## Table of maximum atomic spin moment and maximum gap near the Fermi level for point defects in crystals that contain silicon

Listed are 10 point defects in crystals that contain silicon with their maximum atomic spin moment and maximum gap near the Fermi level, as calculated with PBE0@PBE in GPAW. The crystal structures were relaxed beforehand with PBE.

```
crystal,crystal structure,defect,max. spin moment of an atom (μB),max. gap near the Fermi level (eV)
Si3Ge3N8,Cc,"N vacancy (site 4 of 8), cell of 27 atoms",0.13,1.8
Si2GeN4,Pm,"Sb-doped, cell of 28 atoms",0.16,2.0
Si3N4,P31c,"C-doped, cell of 28 atoms",0.23,3.4
SiSnC2,P3m1,"C interstitial, cell of 37 atoms",0.23,1.9
Si5GeN8,Pm,"C-doped, cell of 28 atoms",0.23,2.9
ZrHfSi2O8,I-4m2,12.5% N,0.28,3.0
SiSn3O8,Cmmm,"N-doped, cell of 24 atoms",0.31,3.4
LiSiNO,Pca2_1,"Li-on-Si antisite, cell of 32 atoms",0.37,4.9
SiO2,P4_12_12,"Si vacancy, cell of 23 atoms",0.56,3.8
SnSiO4,C222_1,"Si vacancy, cell of 23 atoms",0.64,3.7
```

Crystals with a larger maximum gap near the Fermi level generally have a larger maximum atomic spin moment. The Li-on-Si antisite in LiSiNO departs from this: its maximum gap near the Fermi level is larger than that of the Si vacancy in SnSiO4 (4.9 eV against 3.7 eV), yet its maximum atomic spin moment is smaller (0.37 μB against 0.64 μB). Crystals that contain oxygen, 5 in number, average a maximum atomic spin moment of 0.43 μB, the others 0.20 μB. Of the crystals listed, the Si vacancy in SnSiO4 has the largest maximum atomic spin moment (0.64 μB) and the N vacancy in Si3Ge3N8 the smallest maximum atomic spin moment (0.13 μB).